The table lists mean nearest-neighbour distance and linear thermal expansion coefficient at 300 K for 8 crystals with the fcc structure. I calculated all values with PBEsol in Quantum ESPRESSO.

\begin{tabular}{lrr}
\hline
crystal & mean nearest-neighbour distance (Å) & linear thermal expansion at 300 K (×10⁻⁶/K) \\
\hline
La & 3.6385 & 2.10 \\
Zr & 3.1564 & 7.29 \\
Ru & 2.6631 & 7.52 \\
Rh & 2.6748 & 7.64 \\
Pt & 2.7668 & 8.16 \\
Pd & 2.7420 & 10.37 \\
Ba & 4.3533 & 16.33 \\
Ag & 2.8683 & 16.48 \\
\hline
\end{tabular}

Ag has the largest linear thermal expansion coefficient at 300 K in the table, 16.48 ×10⁻⁶/K. La has the smallest, 2.10 ×10⁻⁶/K. There is no obvious link between the mean nearest-neighbour distance and the linear thermal expansion coefficient at 300 K in these data.